**Computed values of distance to the site's neighbours and maximum gap near the Fermi level across phosphorus-doped crystals**

The table below lists the distance to the site's neighbours and maximum gap near the Fermi level of 13 phosphorus-doped crystals, calculated with GFN1-xTB in tblite 0.8.0.

| crystal | crystal structure | defect | mean distance to neighbours (Å) | max. gap near the Fermi level (eV) |
|---|---|---|---|---|
| Ge | P4_32_12 | P-doped, cell of 24 atoms | 2.513 | 0.359 |
| MoSe2 | R3m | P-doped, −0.75% biaxial strain in the (0001) plane, cell of 36 atoms | 2.513 | 0.919 |
| WMoSeS3 | P3m1 | P-doped, cell of 24 atoms | 2.506 | 1.134 |
| Si11Sn | Cm | P-doped, cell of 36 atoms | 2.480 | 0.532 |
| WMoS4 | R3m | P-doped, +1% biaxial strain in the (0001) plane, cell of 24 atoms | 2.472 | 0.486 |
| WMoSe4 | P-3m1 | P-doped, cell of 36 atoms | 2.461 | 0.443 |
| WS2 | P6_3/mmc | P-doped, +2% biaxial strain in the (0001) plane, cell of 24 atoms | 2.453 | 0.871 |
| WSeS | P3m1 | P-doped, cell of 48 atoms | 2.451 | 0.826 |
| WSe2 | P6_3/mmc | P-doped, cell of 24 atoms | 2.444 | 0.596 |
| GeC | P3m1 | P-doped, cell of 30 atoms | 2.327 | 1.486 |
| Si5SnC6 | P31m | P-doped, cell of 36 atoms | 2.226 | 2.473 |
| BAs | zinc blende | P-doped, cell of 54 atoms | 2.008 | 1.280 |
| BN | wurtzite | P-doped, cell of 36 atoms | 1.802 | 7.613 |

The maximum gap near the Fermi level ranges from 0.359 eV for P-doped Ge to 7.613 eV for P-doped BN. Crystals with a larger distance to the site's neighbours tend to have a smaller maximum gap near the Fermi level, although the relation is not strict. One departure from the trend concerns P-doped MoSe2 and P-doped WMoSe4. With a distance to the site's neighbours of 2.513 Å, P-doped MoSe2 lies above P-doped WMoSe4 at 2.461 Å, but its maximum gap near the Fermi level, 0.919 eV, is larger than that of P-doped WMoSe4, 0.443 eV.